We calculated the distance to the site's neighbours and change in volume per atom of 10 chromium-doped crystals with CHGNet 0.3.0, using the chgnet package, and collect the values below.

```
crystal    crystal structure                      defect  mean distance to neighbours (Å)  change in volume (%)
Li2Fe2AsP               P4mm  Cr-doped, cell of 24 atoms                            2.360                 0.820
ZnO                 wurtzite  Cr-doped, cell of 48 atoms                            2.088                 0.594
IrO2                    Pa-3  Cr-doped, cell of 24 atoms                            2.035                -0.524
IrWO4                   Cmmm  Cr-doped, cell of 24 atoms                            2.032                -1.796
SrCuO2                P4/mmm  Cr-doped, cell of 32 atoms                            2.024                 0.657
Al2O3                   R-3c  Cr-doped, cell of 40 atoms                            2.003                 1.065
VO2                 P4_2/mnm  Cr-doped, cell of 24 atoms                            1.998                -0.273
ZrNiF6                 Fm-3m  Cr-doped, cell of 32 atoms                            1.972                 0.140
Ge3Sn3N8                R-3m  Cr-doped, cell of 28 atoms                            1.936                -0.118
CsKMnH6                F-43m  Cr-doped, cell of 36 atoms                            1.631                 1.153
```

Across the table, the distance to the site's neighbours and the change in volume per atom vary without a clear connection.